Calculated maximum shift of a host atom, outward shift of the neighbours, defect formation energy and gap between filled and empty levels of point defects in crystals that contain zinc

We calculated the maximum shift of a host atom, outward shift of the neighbours, defect formation energy and gap between filled and empty levels for 9 point defects in crystals that contain zinc and collected the results in the table below. The method was PBE, and the program was the unnamed code.

| crystal | crystal structure | defect | max. shift of a host atom (Å) | mean outward shift of neighbours (Å) | defect formation energy (eV) | gap between filled and empty levels (eV) |
|---|---|---|---|---|---|---|
| Zn2SeS | P-4m2 | Zn-on-Se antisite, cell of 32 atoms | 0.6 | −0.08 | 3.591 | 1.2 |
| ZnCd2S3 | Imm2 | Cd-on-Zn antisite, cell of 30 atoms | 0.2 | 0.16 | 0.327 | 1.2 |
| Mg2ZnCdTe4 | Cm | Te vacancy (next to 3 Mg and 1 Zn), cell of 31 atoms | 0.8 | −0.20 | 3.329 | 1.0 |
| ZnHg2SeS2 | P3m1 | Hg-on-Zn antisite, cell of 24 atoms | 0.2 | 0.16 | 0.954 | 0.0 |
| Zn3P2 | P4_2/nmc | P vacancy (site 3 of 3), cell of 39 atoms | 0.4 | −0.22 | 2.260 | 0.0 |
| Zn2Al3InO8 | Cm | O vacancy (site 2 of 8), cell of 27 atoms | 0.6 | 0.04 | 4.746 | 1.1 |
| ZnCdTe2 | R3m | Cd-on-Te antisite (next to 3 Cd and 1 Zn), cell of 28 atoms | 0.3 | −0.02 | 2.873 | 0.0 |
| ZnRh2O4 | spinel | Rh-on-Zn antisite, cell of 56 atoms | 0.1 | 0.08 | 3.274 | 0.5 |
| ZnAlInO4 | R3m | In-on-Al antisite, cell of 49 atoms | 0.2 | 0.21 | 3.775 | 1.6 |

The outward shift of the neighbours was largest for the In-on-Al antisite in ZnAlInO4 at 0.21 Å and smallest for the P vacancy in Zn3P2 at −0.22 Å. Next we compared the outward shift of the neighbours with the maximum shift of a host atom. Crystals with a larger outward shift of the neighbours mostly had a smaller maximum shift of a host atom, though not in every case.

Not all crystals followed this. Compared with the Rh-on-Zn antisite in ZnRh2O4, the In-on-Al antisite in ZnAlInO4 had a larger outward shift of the neighbours, 0.21 Å against 0.08 Å, and still a larger maximum shift of a host atom, 0.2 Å against 0.1 Å. We split the table into two groups. The 3 crystals that contain oxygen had a mean outward shift of the neighbours of 0.11 Å, and the rest had a mean of −0.03 Å. We kept every defect neutral, and we calculated the defect energies for atoms exchanged with the pure elements.